Films with (11-20) faces: density of states near the Fermi level and work function

The table below lists the density of states near the Fermi level and work function of 10 films with (11-20) faces, as calculated with PW91 in SIESTA 5.4.2. The crystal structures used here had previously been relaxed with PBE.

```
crystal          crystal structure    film  DOS within 0.2 eV of the Fermi level (states/eV per atom)  work function (eV)
CuPt(11-20)                WC type   6.8 Å                                                        0.6               4.600
Si2Ge3C3(11-20)               P3m1   8.2 Å                                                        0.3               4.576
Si2GeC(11-20)                  R3m   7.1 Å                                                        0.2               4.572
RuMoN2(11-20)             P6_3/mmc   7.2 Å                                                        0.6               4.502
SiGe4C3(11-20)                P3m1   5.0 Å                                                        0.3               4.495
WMoN2(11-20)              P6_3/mmc   7.2 Å                                                        0.6               4.243
TiAs(11-20)               P6_3/mmc   5.5 Å                                                        0.7               4.207
W6Mo(11-20)                    R-3  17.9 Å                                                        0.6               4.037
FeCoNi(11-20)                 P3m1   6.3 Å                                                        1.2               3.986
TiNbN2(11-20)                P-6m2   7.4 Å                                                        0.8               3.384
```

The work function is largest for CuPt(11-20), which reaches 4.600 eV, and smallest for TiNbN2(11-20), which has 3.384 eV. The density of states near the Fermi level and the work function tend to move in opposite directions: where the density of states near the Fermi level is higher, the work function is mostly smaller.

Consider, as a counterexample, CuPt(11-20) and SiGe4C3(11-20). The density of states near the Fermi level is 0.6 states/eV per atom for CuPt(11-20) and 0.3 states/eV per atom for SiGe4C3(11-20), whereas the work function is 4.600 eV and 4.495 eV, so the work function of CuPt(11-20) is larger despite its higher density of states near the Fermi level. Grouping the table, we obtain a mean work function of 4.548 eV for the 3 crystals that contain germanium and of 4.137 eV for all others.